# Table of band gap and layer spacing for sheets that contain silicon

Calculations with rev-vdW-DF2 in Quantum ESPRESSO 7.5 gave the band gap and layer spacing shown here for 7 sheets that contain silicon.

| crystal | form | band gap (eV) | layer spacing (Å) |
|---|---|---|---|
| CdSiCl6 | 2 layers | 3.581 | 5.6936 |
| SiC | 2 layers | 1.987 | 3.3472 |
| MoSiH4N2 | 2 layers | 1.730 | 4.5912 |
| Si3H | 2 layers | 0.864 | 11.3912 |
| InSiTe3 | 3 layers | 0.408 | 7.1191 |
| CdSiTe2Se | 2 layers | 0.000 | 10.2726 |
| SiPbSbAs | 2 layers | 0.000 | 9.1641 |

Crystals with a larger band gap tend to have a smaller layer spacing. Against the trend, Si3H, although its band gap (0.864 eV) is larger than that of SiPbSbAs (0.000 eV), has a layer spacing of 11.3912 Å, which is larger than the 9.1641 Å of SiPbSbAs.